Using PBE in VASP 6.6.1, we calculated the formation energy and density of states near the Fermi level of 9 crystals of space group R-3m that contain hydrogen, and the results are listed below.

```
crystal  formation energy (eV/atom)  DOS within 0.2 eV of the Fermi level (states/eV per atom)
CaHfH6                      −0.2892                                                      0.055
SrHfH6                      −0.2318                                                      0.063
BaHfH6                      −0.1545                                                      0.082
HfPbH6                       0.1157                                                      0.142
CuBiH4                       0.5753                                                      0.261
Al2H                         0.2672                                                      0.301
LaScH4                      −0.5668                                                      0.322
HfTiH4                      −0.4733                                                      0.384
Mn2HN                       −0.1797                                                      0.473
```

In this table, formation energy and density of states near the Fermi level show no clear relation to each other.